### Calculated mean nearest-neighbour distance, lattice parameter c and density of crystals of space group C2/c that contain selenium

Here we collect 8 crystals of space group C2/c that contain selenium and their mean nearest-neighbour distance, lattice parameter c and density. Every value was calculated with PBEsol, using the unnamed code.

```
crystal    mean nearest-neighbour distance (Å)  c (Å)  density (g/cm³)
AlInSe2                                  2.586  6.169            4.949
LaNbSe4                                  2.592  6.421            5.895
NaMgAlSe3                                2.465  6.895            3.643
Ge3TeSe2                                 2.792  6.957            6.081
Sn3TeSe2                                 2.978  7.432            6.377
SbSe2                                    2.697  7.539            5.622
Pb3TeSe2                                 3.061  7.616            8.353
MgH2SeO5                                 1.478  7.643            3.180
```

There is a rough trend that the density is higher where the mean nearest-neighbour distance is larger. The trend breaks for SbSe2 and LaNbSe4. SbSe2 has a mean nearest-neighbour distance of 2.697 Å and LaNbSe4 one of 2.592 Å, yet the density is 5.622 g/cm³ for SbSe2 and 5.895 g/cm³ for LaNbSe4, so lower for SbSe2. Of all crystals in the table, Pb3TeSe2 has the highest density (8.353 g/cm³) and MgH2SeO5 the lowest density (3.180 g/cm³).